Please find below the density and volume per atom of 9 crystals that contain tin, which I calculated with GFN1-xTB in tblite 0.8.0. I should add that the mean atomic mass comes from the formula, not from the calculations.

```
crystal,structure,mean atomic mass (u),density (g/cm³),volume per atom (Å³)
SiGe5Sn4,Imm2,86.61,5.3,27.21
Si5Sn,Pm,43.19,3.1,23.34
Si2Ge3Sn,Pmn2_1,65.46,4.4,24.52
Si10GeSn4C,Pm,52.52,4.0,21.84
Si14GeSn,P-42m,36.53,2.7,22.61
Si6SnC7,R3m,26.52,3.8,11.55
Si7Sn3,I-4m2,55.27,3.7,24.95
Si2Sn,antifluorite,58.29,4.4,21.81
Ge5Sn3,R3m,89.91,5.4,27.62
```

In the table, Ge5Sn3 has the largest volume per atom and Si6SnC7 the smallest volume per atom, with values of 27.62 Å³ and 11.55 Å³ respectively. There is a general tendency for the mean atomic mass to be higher where the volume per atom is larger. For Si5Sn and Si2Sn the tendency is reversed. The volume per atom is 23.34 Å³ for Si5Sn and 21.81 Å³ for Si2Sn, while the mean atomic mass is 43.19 u and 58.29 u, so that the mean atomic mass of Si5Sn is lower despite its larger volume per atom. Taking separately the 5 crystals that contain germanium, I find a mean volume per atom of 24.76 Å³, compared with 20.41 Å³ for the other crystals.